Band gaps of crystals of space group Fm-3m, computed values

Listed here are 14 crystals of space group Fm-3m together with their band gaps, which were computed with HSE06 using VASP 6.6.1. Before these calculations, all structures were relaxed with PBEsol. Unlike the other columns, the mean atomic mass is derived from the formula rather than calculated.

| crystal | band gap (eV) | mean atomic mass (u) |
|---|---|---|
| Cs2TeBr6 | 2.6 | 96.98 |
| Cs2TeCl6 | 3.4 | 67.35 |
| Cs2AgAsCl6 | 2.0 | 66.13 |
| Ba2ScNbO6 | 4.2 | 50.85 |
| Cs2CdPbCl6 | 3.5 | 79.81 |
| Y6GaInC2 | 0.0 | 74.20 |
| Ca2NiWO6 | 3.4 | 41.87 |
| Na6S2ClO8F | 6.7 | 21.36 |
| K2SnBr6 | 2.1 | 75.15 |
| Sr2OsH6 | 3.7 | 41.28 |
| Cs2VPbBr6 | 3.1 | 100.34 |
| Sr2ScTaO6 | 4.7 | 49.71 |
| TaAlPb2O6 | 3.8 | 71.83 |
| K2NaRhF6 | 4.5 | 31.81 |

- The band gap and the mean atomic mass tend to move in opposite directions: where the band gap is larger, the mean atomic mass is mostly lower.
- The tendency does not hold for every pair. Cs2CdPbCl6 has the larger band gap (3.5 eV against 2.0 eV for Cs2AgAsCl6), yet its mean atomic mass of 79.81 u is higher than that of Cs2AgAsCl6, at 66.13 u.
- The comparison of Cs2VPbBr6 with Y6GaInC2 yields an exception too, because the band gap of Cs2VPbBr6 is larger (3.1 eV against 0.0 eV) and yet its mean atomic mass is higher, 100.34 u as opposed to 74.20 u for Y6GaInC2.
- Averaged over the 5 entries that contain oxygen, the band gap is 4.6 eV, compared with 2.8 eV for the rest.
- Among the entries, Na6S2ClO8F has the largest band gap at 6.7 eV, while Y6GaInC2 has the smallest, at 0.0 eV.